The table that follows gathers 11 point defects in crystals that contain indium together with their change in volume per atom and distance to the site's neighbours. The values are not measured but calculated, with MACE-MPA-0+D3(BJ) as implemented in MACE.

| crystal | crystal structure | defect | change in volume (%) | mean distance to neighbours (Å) |
|---|---|---|---|---|
| GaInO3 | Cm | 8.33% N | 1.85 | 2.0921 |
| GaInN2 | R-3m | Ge-doped, cell of 28 atoms | -0.52 | 2.1286 |
| Al2GaIn3N6 | P3m1 | O-doped, cell of 36 atoms | 0.86 | 2.1309 |
| In2O3 | Ia-3 | Zn-doped, cell of 40 atoms | -0.40 | 2.1688 |
| AlGaInN3 | P3m1 | 16.7% C | 1.48 | 2.2254 |
| Sc3In2N5 | C2/m | 20% C | 2.36 | 2.2849 |
| Y3InN4 | R-3m | Zr-doped, cell of 32 atoms | -1.16 | 2.3096 |
| InAs | zinc blende | 6.25% Nb | -0.66 | 2.5344 |
| InP | I-4m2 | Sn-doped, +2% biaxial strain in the (001) plane, cell of 32 atoms | -0.03 | 2.5783 |
| GaIn3Se4 | P3m1 | Sb-doped, cell of 32 atoms | 0.74 | 2.7856 |
| InSe | R3m | Y-doped, cell of 28 atoms | 0.17 | 2.8405 |

For these crystals, distance to the site's neighbours and change in volume per atom seem to vary independently of one another. Although the distance to the site's neighbours of Sc3In2N5 with 20% C (2.2849 Å) is close to that of Zr-doped Y3InN4 (2.3096 Å), their changes in volume per atom differ markedly, at 2.36 % and -1.16 %.